**Band gaps of crystals of 5 elements**

This table gives band gaps for 9 crystals of 5 elements. The values are not measured. They were calculated with revTPSS, using VASP. All structures had first been relaxed with LDA. The properties were then calculated with another method. The mean atomic mass in the table is not a result of the calculations. It follows directly from the chemical formula.

| crystal | mean atomic mass (u) | band gap (eV) |
|---|---|---|
| Cr2Ag6BrClO8 (P4mm) | 55.3 | 0.81 |
| BaSrCuBrO2 (R3m) | 66.7 | 2.46 |
| Ta2Nb5WC2N6 (I4mm) | 69.9 | 0.00 |
| MgZnCd4Se3S3 (Pm) | 72.7 | 1.35 |
| Cs2TiI2BrCl3 (Cm) | 83.7 | 0.74 |
| Cs2Ge2IBr3Cl2 (P1) | 84.9 | 0.19 |
| Cr2Au6BrClO8 (P4mm) | 85.0 | 0.00 |
| TaNbW2CN3 (P4mm) | 86.9 | 0.00 |
| Ta2NbW5C2N6 (I4mm) | 92.6 | 0.00 |

For the 3 crystals that contain niobium, the mean band gap is 0.00 eV, compared with 0.93 eV for the others. As a rule of thumb for this table, the higher the mean atomic mass, the smaller the band gap. Not every pair of crystals follows it. Compare Cs2Ge2IBr3Cl2 and Ta2Nb5WC2N6. Cs2Ge2IBr3Cl2 has the higher mean atomic mass, 84.9 u against 69.9 u. Its band gap, however, is larger: 0.19 eV against 0.00 eV. This type of calculation does not establish that all of these crystals can be made, and some of them have never existed outside calculations.